### Bulk modulus, Young's modulus and formation energy for crystals that contain lithium

Listed below are 13 crystals that contain lithium with their bulk modulus, Young's modulus and formation energy. All values were calculated with PET-OMat-S, using UPET.

| crystal | bulk modulus (GPa) | Young's modulus (GPa) | formation energy (eV/atom) |
|---|---|---|---|
| SrLi2 (cubic Laves) | 12.6 | 7 | 0.0068 |
| LiAgCl2 (P3m1) | 23.9 | 15 | -1.2800 |
| Li2NbVSe6 (P4/m) | 56.4 | 23 | -0.5863 |
| LiAlTe2 (R3m) | 25.9 | 28 | -0.6293 |
| LiPd2Bi (P4/mmm) | 84.8 | 46 | -0.3298 |
| Li18Si3Sn5 (P3m1) | 32.3 | 52 | -0.3115 |
| Li5AlAgSn (R3m) | 36.0 | 54 | -0.2647 |
| Li2Cu2MoS4 (I-42m) | 47.6 | 60 | -0.5531 |
| Li2NiAs2 (Cmcm) | 49.1 | 68 | -0.4627 |
| LiAlCo4Se8 (F-43m) | 71.4 | 70 | -0.4709 |
| SrLi2PbH6 (P4/mmm) | 45.5 | 82 | -0.1972 |
| LiMgPd2 (Heusler) | 83.6 | 92 | -0.6165 |
| LiPdPt3 (P2_1/m) | 172.4 | 178 | -0.3151 |

The bulk modulus ranges from 12.6 GPa for SrLi2 to 172.4 GPa for LiPdPt3. As a rule, though with exceptions, a crystal with a higher Young's modulus here also has a higher bulk modulus. One exception: SrLi2PbH6 has a higher Young's modulus than LiPd2Bi, 82 GPa against 46 GPa, but a lower bulk modulus, 45.5 GPa against 84.8 GPa. Likewise for Li5AlAgSn and Li2NbVSe6. The Young's modulus of Li5AlAgSn is higher (54 GPa against 23 GPa), but its bulk modulus is lower (36.0 GPa against 56.4 GPa). The 3 crystals that contain palladium have a mean bulk modulus of 113.6 GPa. The others average 40.1 GPa.